**Computed effective hole mass and effective electron mass of selected crystals that contain nitrogen**

For 15 crystals that contain nitrogen, the effective hole mass and effective electron mass were calculated with PBE, using VASP, and are listed in the table. Structural relaxation was done beforehand, with PBEsol. The column for mean atomic mass needs no calculation, since the formula determines it.

\begin{tabular}{lrrr}
\hline
crystal & hole mass (mₑ) & electron mass (mₑ) & mean atomic mass (u) \\
\hline
Sc2AlN3 (P-3m1) & 0.435 & 0.301 & 26.49 \\
YScAl4N6 (Cm) & 1.490 & 0.790 & 27.15 \\
ScAlGaN3 (P3m1) & 0.695 & 0.473 & 30.61 \\
YSc2AlN4 (P1) & 0.591 & 0.278 & 32.73 \\
YScAlN3 (I4mm) & 0.403 & 0.205 & 33.81 \\
Al2InN3 (Cmc2\_1) & 0.574 & 0.254 & 35.13 \\
Sc3InN4 (C2/m) & 0.598 & 0.476 & 38.21 \\
Al2Ga3InN6 (P31m) & 0.503 & 0.206 & 38.50 \\
AlGaInN3 (Cc) & 0.467 & 0.187 & 42.26 \\
Y2ScGaN4 (C2/m) & 0.490 & 0.285 & 43.56 \\
YSc2InN4 (Cccm) & 0.374 & 0.282 & 43.71 \\
YSc2InN4 (I-4m2) & 0.409 & 0.293 & 43.71 \\
RbTiCuN2 (P-4m2) & 1.465 & 0.434 & 44.98 \\
AlGa3In2N6 (P1) & 0.415 & 0.150 & 45.82 \\
Hf3N2O3 (Cmcm) & 0.940 & 0.899 & 76.44 \\
\hline
\end{tabular}

- At 0.899 mₑ, the effective electron mass of Hf3N2O3 is the largest in the set. At the other end is AlGa3In2N6, with 0.150 mₑ.
- In most cases, a crystal whose effective electron mass is larger also has a larger effective hole mass.
- One exception is YSc2InN4 (Cccm). Its effective electron mass of 0.282 mₑ is larger than the 0.187 mₑ of AlGaInN3, but its effective hole mass, 0.374 mₑ, is smaller than that of AlGaInN3, 0.467 mₑ.
- The mean effective electron mass is 0.264 mₑ among the 7 crystals that contain indium and 0.458 mₑ among those that do not.

Some of these crystals exist only on paper, and calculations of this kind do not show which of them can be made.